Calculated values (PET-OMat-S, UPET 0.3.1) of the surface energy and mean nearest-neighbour distance for 14 films that contain aluminium follow.

```
crystal         crystal structure    film  surface energy (J/m²)  mean nearest-neighbour distance (Å)
AlInS3(11-20)                 R3c   9.5 Å                  0.291                                2.345
AlBSbN(11-20)                 R3m   6.8 Å                  0.403                                1.785
AlAs(110)             zinc blende   4.1 Å                  0.575                                2.417
Al3In2P5(100)                Imm2   4.0 Å                  0.606                                2.357
Al4SbAsP2(010)                 Cm   6.1 Å                  0.698                                2.410
Sc3Al(111)             Cu3Au type  10.1 Å                  1.173                                3.022
LaAl3Cu(100)                 I4mm   6.5 Å                  1.194                                2.600
AlCu(110)                  P4/mmm  10.3 Å                  1.214                                2.593
Al4Ni3Pt(110)              P4/mmm  10.2 Å                  1.412                                2.486
MnAlNiPd(110)                P4mm   8.3 Å                  1.431                                2.482
Al4RuMo(100)                 Cmmm   4.5 Å                  1.608                                2.604
NbAl6W(010)                  C2/m   3.9 Å                  1.791                                2.604
VAl3(100)                  I4/mmm   5.7 Å                  1.841                                2.655
AlCo(110)               CsCl type   8.0 Å                  2.095                                2.439
```

Of all entries, Sc3Al(111) has the largest mean nearest-neighbour distance, at 3.022 Å, and AlBSbN(11-20) the smallest, at 1.785 Å. Where the surface energy is higher, the mean nearest-neighbour distance is mostly larger too. Compare AlCo(110) with Sc3Al(111): surface energy 2.095 J/m² against 1.173 J/m², mean nearest-neighbour distance 2.439 Å against 3.022 Å. The surface energy of AlCo(110) is higher, yet its mean nearest-neighbour distance is smaller.